## Mean nearest-neighbour distance, density and formation energy for a set of crystals of space group I4mm

For 15 crystals of space group I4mm we computed the mean nearest-neighbour distance, density and formation energy at the PET-MAD-S 1.6 level in UPET. The results are given in the following table. The mean atomic mass column is derived from the formula alone and is not part of the computed results.

| crystal | mean nearest-neighbour distance (Å) | mean atomic mass (u) | density (g/cm³) | formation energy (eV/atom) |
|---|---|---|---|---|
| LaIrPb3 | 2.7850 | 190.55 | 11.3 | -0.277 |
| Ir5Sn7 | 2.6564 | 149.34 | 12.4 | -0.286 |
| InCu2Au2Sn | 2.6906 | 125.76 | 11.6 | -0.086 |
| Zn2In3CdPt2 | 2.7661 | 122.22 | 11.2 | -0.211 |
| LaIrGe3 | 2.5897 | 109.80 | 9.2 | -0.762 |
| TaSiGe | 2.7061 | 93.89 | 10.3 | -0.208 |
| LaAl3Hg | 2.7548 | 84.09 | 6.5 | -0.457 |
| V3W2MoSi3 | 2.6051 | 77.86 | 9.3 | -0.219 |
| Cs2TeICl5 | 2.8756 | 77.51 | 3.6 | -1.466 |
| Rb2InAgBrCl5 | 2.7876 | 65.08 | 3.7 | -1.608 |
| LaAl3Cu | 2.6014 | 56.68 | 4.8 | -0.508 |
| Mg5TeSe2S2 | 2.6017 | 47.12 | 3.8 | -1.417 |
| MoSiC | 2.1494 | 45.35 | 6.1 | 0.338 |
| YSc4Al2N7 | 2.0913 | 30.05 | 4.5 | -1.805 |
| Sc4Al2GaN7 | 2.0519 | 28.68 | 4.6 | -1.642 |

Of all the crystals listed, Ir5Sn7 has the highest density at 12.4 g/cm³, while Cs2TeICl5 has the lowest at 3.6 g/cm³. Broadly speaking, the crystals whose density is higher are also the ones whose mean atomic mass is higher. For MoSiC against Cs2TeICl5 it works the other way: the higher density belongs to MoSiC (6.1 g/cm³ against 3.6 g/cm³), but the mean atomic mass of MoSiC is lower (45.35 u against 77.51 u). A volume per atom of 35.432 Å³, against 12.375 Å³ for MoSiC, is what makes Cs2TeICl5 the less dense crystal, despite its heavier atoms. The same happens with Sc4Al2GaN7 and Rb2InAgBrCl5. The density of Sc4Al2GaN7, at 4.6 g/cm³, is higher than the 3.7 g/cm³ of Rb2InAgBrCl5, but the mean atomic mass of Sc4Al2GaN7 is lower, at 28.68 u against 65.08 u. Why is Rb2InAgBrCl5 less dense than Sc4Al2GaN7 when its atoms are heavier? Each atom in Rb2InAgBrCl5 has 29.048 Å³ to itself, against 10.259 Å³ in Sc4Al2GaN7, and that larger volume wins out. LaIrPb3 and Zn2In3CdPt2 have nearly the same density (11.3 g/cm³ and 11.2 g/cm³), but clearly different mean atomic masses: 190.55 u for LaIrPb3 and 122.22 u for Zn2In3CdPt2. Among the 3 crystals that contain iridium, the mean density comes to 11.0 g/cm³. The other crystals reach a mean of 6.7 g/cm³.